The following table brings together 16 crystals that contain cadmium, with elastic constant C11, maximum zone-centre phonon frequency without LO shift and Poisson's ratio for each, as calculated with SevenNet-l3i5 in the program SevenNet.

```
crystal,structure,C11 (GPa),"max. phonon at Γ, no LO shift (cm⁻¹)",Poisson's ratio
Cd3Sb2,Pn-3m,39,126.2,0.4010
CdPbSe2,R-3m,83,148.9,0.3397
Cd4Hg2TeSe5,P3m1,58,171.4,0.3670
Ca2ZnCdSe4,P4/mmm,95,215.7,0.2901
MgCdPb2Sb4,I-4,36,222.7,0.3954
CdSnP2,P-4m2,89,291.5,0.2946
TiCdCu2Se4,I-42m,68,305.2,0.3830
CdPbF4,P4/mmm,109,342.8,0.3742
Mg2ZnCdO4,P4/mmm,234,532.8,0.3116
CdSnN2,P3m1,154,630.9,0.3559
CdFe5O8,F-43m,175,638.3,0.3733
Sc2CdO4,I-4,75,666.9,0.3777
Al2CdGeO6,R3,346,704.3,0.2979
CdCS3,R-3c,72,781.6,0.4175
ZnAl4CdO8,F-43m,242,806.7,0.3202
MgAl4CdO8,F-43m,241,810.2,0.3200
```

There is a general trend linking the two properties. Crystals whose elastic constant C11 is higher mostly have a Poisson's ratio that is lower. Not every crystal follows suit. Although ZnAl4CdO8 exceeds Ca2ZnCdSe4 in elastic constant C11, with 242 GPa against 95 GPa, its Poisson's ratio of 0.3202 is higher than that of Ca2ZnCdSe4, which is 0.2901. Also at odds with the trend are CdFe5O8 and CdSnP2. The elastic constant C11 of CdFe5O8 is higher (175 GPa against 89 GPa for CdSnP2), and yet CdSnP2 shows a Poisson's ratio of 0.2946 while that of CdFe5O8 is 0.3733, so it is CdFe5O8 whose Poisson's ratio is higher. At one end of the range stands CdCS3, whose Poisson's ratio of 0.4175 is the highest here. At the other end is Ca2ZnCdSe4, with 0.2901. Averaged over the 3 crystals that contain zinc, the Poisson's ratio comes to 0.3073. The remaining crystals average 0.3613.